For 9 crystals that contain germanium, I calculated the density, volume per atom and formation energy with r2SCAN+D3(BJ)-ATM+SOC in the unnamed plane-wave code, and the results are in the table below. Unlike the other columns, the mean atomic mass is simply worked out from the formula.

<table>
<tr><th>crystal</th><th>structure</th><th>density (g/cm³)</th><th>volume per atom (Å³)</th><th>mean atomic mass (u)</th><th>formation energy (eV/atom)</th></tr>
<tr><td>YAuGe</td><td>P6_3mc</td><td>9.635</td><td>20.60</td><td>119.50</td><td>-0.9678</td></tr>
<tr><td>CdAg2GeTe4</td><td>I-42m</td><td>5.943</td><td>31.83</td><td>113.90</td><td>-0.1768</td></tr>
<tr><td>CdCuAgGeTe4</td><td>I-4</td><td>6.003</td><td>29.97</td><td>108.36</td><td>-0.1892</td></tr>
<tr><td>In2GeTe</td><td>I-42d</td><td>5.521</td><td>32.32</td><td>107.47</td><td>-0.2244</td></tr>
<tr><td>CdCu2GeTe4</td><td>I-42m</td><td>6.035</td><td>28.29</td><td>102.82</td><td>-0.2006</td></tr>
<tr><td>YCdGe</td><td>P6_3/mmc</td><td>6.940</td><td>21.85</td><td>91.32</td><td>-0.5422</td></tr>
<tr><td>Cu2HgGeS4</td><td>I-42m</td><td>5.599</td><td>19.59</td><td>66.07</td><td>-0.4418</td></tr>
<tr><td>YMgGe</td><td>P6_3/mmc</td><td>4.842</td><td>21.25</td><td>61.95</td><td>-0.6187</td></tr>
<tr><td>LiYGe</td><td>P6_3mc</td><td>4.723</td><td>19.75</td><td>56.16</td><td>-0.8372</td></tr>
</table>

Crystals with a larger volume per atom mostly have a higher formation energy as well, though not in every case. YAuGe and Cu2HgGeS4 go the other way. The volume per atom is 20.60 Å³ for YAuGe and 19.59 Å³ for Cu2HgGeS4, so larger for YAuGe, but the formation energy of YAuGe is lower, -0.9678 eV/atom against -0.4418 eV/atom. Comparing In2GeTe with CdCuAgGeTe4 also breaks the pattern. With 32.32 Å³, In2GeTe has the larger volume per atom of the two (against 29.97 Å³ for CdCuAgGeTe4), while its formation energy of -0.2244 eV/atom is lower than the -0.1892 eV/atom of CdCuAgGeTe4.